Using VASP and r2SCAN, the ionisation energy, band gap and surface energy were calculated for 12 films that contain zinc. The results are tabulated below.

```
crystal             crystal structure    film  ionisation energy (eV)  band gap (eV)  surface energy (J/m²)
ZnMoN2(11-20)                P6_3/mmc   4.3 Å                   4.357          0.278                    2.6
Ta2ZnO6(001)                 P4_2/mnm   9.2 Å                   8.063          3.316                    2.0
MgZn2N2(11-20)                  P-3m1   9.9 Å                   4.524          0.761                    1.7
Mg5ZnO6(100)                     C2/m  19.0 Å                   5.162          3.821                    1.1
LuZnCuAs2(11-20)                 P3m1   6.0 Å                   4.367          0.455                    1.0
MgZn4O5(110)                   I4/mmm   8.5 Å                   5.078          1.682                    0.9
ZnCdO2(11-20)                    P3m1  10.1 Å                   5.792          0.973                    0.8
Zn2SnO4(010)                     Pbam   9.7 Å                   6.381          2.074                    0.6
Zn2SeS(11-20)                    P3m1   7.8 Å                   6.251          2.918                    0.4
Zn3Te2Se(11-20)                  P3m1   8.5 Å                   5.598          2.215                    0.3
ZnCd2Hg3Te3S3(010)                 Cm   6.5 Å                   5.562          1.276                    0.3
Zn2CdHg2Te5(010)                 Imm2   8.9 Å                   5.241          1.211                    0.2
```

There is a general tendency for the ionisation energy to increase along with the band gap, with some departures from it. One departure concerns Mg5ZnO6(100) and ZnCdO2(11-20). The band gap is 3.821 eV for Mg5ZnO6(100) and 0.973 eV for ZnCdO2(11-20), while the ionisation energy is 5.162 eV and 5.792 eV respectively, so the ionisation energy of Mg5ZnO6(100) is lower despite the larger band gap. Likewise, MgZn4O5(110) has a larger band gap than Zn2CdHg2Te5(010) (1.682 eV and 1.211 eV, respectively), but a lower ionisation energy (5.078 eV and 5.241 eV).